The table lists the maximum shift of a host atom, defect formation energy, outward shift of the neighbours and density of states near the Fermi level of 13 barium vacancies, calculated with PBEsol in VASP.

| crystal | crystal structure | defect | max. shift of a host atom (Å) | defect formation energy (eV) | mean outward shift of neighbours (Å) | DOS within 0.4 eV of the Fermi level (states/eV per atom) |
|---|---|---|---|---|---|---|
| Ba2Ag2CS | P-6m2 | Ba vacancy, cell of 23 atoms | 0.79 | 1.65 | -0.32 | 0.37 |
| BaSn3 | P6_3/mmc | Ba vacancy, cell of 23 atoms | 0.13 | 0.74 | -0.11 | 0.49 |
| BaSrSi4 | P2/m | Ba vacancy, cell of 23 atoms | 0.08 | 2.81 | -0.05 | 0.35 |
| Ba3Sr | P6_3/mmc | Ba vacancy, cell of 23 atoms | 0.09 | 1.16 | -0.02 | 1.69 |
| BaPd2As2 | P4/mmm | Ba vacancy, cell of 29 atoms | 0.08 | 4.08 | -0.01 | 0.51 |
| Ba2BiSb2 | Immm | Ba vacancy, cell of 24 atoms | 0.12 | 3.27 | 0.00 | 0.46 |
| BaAu2 | P6/mmm | Ba vacancy, cell of 35 atoms | 0.07 | 3.50 | 0.01 | 0.28 |
| Ba2TiTaO6 | P4/mmm | Ba vacancy, cell of 29 atoms | 0.16 | 3.43 | 0.04 | 0.13 |
| BaTaO3 | cubic perovskite | Ba vacancy, cell of 34 atoms | 0.05 | 1.92 | 0.05 | 0.21 |
| Ba2ZrNbO6 | P4/mmm | Ba vacancy, cell of 29 atoms | 0.16 | 3.04 | 0.08 | 0.09 |
| Ba3HfPb2O9 | P4/mmm | Ba vacancy (site 1 of 2), cell of 29 atoms | 0.24 | 9.00 | 0.12 | 0.67 |
| BaHg | CsCl type | Ba vacancy, cell of 31 atoms | 0.16 | 1.98 | 0.13 | 0.79 |
| Ba2N | R-3m | Ba vacancy, cell of 35 atoms | 0.43 | 0.95 | 0.41 | 0.48 |

No crystal in the table exceeds the maximum shift of a host atom of the Ba vacancy in Ba2Ag2CS (0.79 Å), and none falls below that of the Ba vacancy in BaTaO3 (0.05 Å). Within this set, the maximum shift of a host atom gives no useful indication of the outward shift of the neighbours.